# Values of mean nearest-neighbour distance, effective electron mass and effective hole mass for a set of crystals of space group R3

Listed below are 15 crystals of space group R3 together with their mean nearest-neighbour distance, effective electron mass and effective hole mass. These values were obtained from PBEsol calculations in VASP. The mean atomic mass is listed for reference. It was not computed. It is fixed by the formula.

| crystal | mean nearest-neighbour distance (Å) | electron mass (mₑ) | mean atomic mass (u) | hole mass (mₑ) |
|---|---|---|---|---|
| MgZn5Se6 | 2.452 | 0.109 | 68.75 | 0.299 |
| Zn5CdSe4S2 | 2.391 | 0.112 | 68.28 | 0.287 |
| Ga7As3P4 | 2.375 | 0.075 | 59.77 | 0.157 |
| In3SbO6 | 2.157 | 1.078 | 56.22 | 1.813 |
| LiSn2BiO6 | 2.095 | 0.963 | 54.93 | 1.676 |
| La2CdNiO6 | 2.014 | 1.386 | 54.49 | 3.829 |
| ZrHf3Zn4O12 | 2.005 | 0.408 | 54.01 | 2.734 |
| LiHfTiBiO6 | 2.006 | 0.854 | 53.83 | 2.170 |
| MgCdGePbO6 | 1.986 | 0.192 | 51.25 | 1.845 |
| LaAl2BiO6 | 2.001 | 0.353 | 49.78 | 2.078 |
| Ca3Ga3Ge2SnH3 | 2.093 | 0.258 | 49.70 | 0.198 |
| Y2GaN3 | 2.079 | 0.318 | 48.26 | 0.744 |
| MgZn5O6 | 1.971 | 0.183 | 37.27 | 0.575 |
| ZrZn2SiO6 | 1.864 | 0.390 | 34.61 | 2.961 |
| Al8AsP7 | 2.342 | 0.178 | 31.72 | 0.296 |

For MgZn5Se6 the mean nearest-neighbour distance is 2.452 Å. No crystal in the table goes above that. For ZrZn2SiO6 it is 1.864 Å, and none goes below. The effective hole mass and the mean nearest-neighbour distance tend to move in opposite directions in this table. A crystal with a larger effective hole mass will most often have a smaller mean nearest-neighbour distance. A few may break the pattern. Here is a case that breaks the rule. La2CdNiO6 has an effective hole mass of 3.829 mₑ, MgZn5O6 one of 0.575 mₑ. So the effective hole mass is larger for La2CdNiO6. Its mean nearest-neighbour distance is 2.014 Å, though, and that is larger than 1.971 Å for MgZn5O6.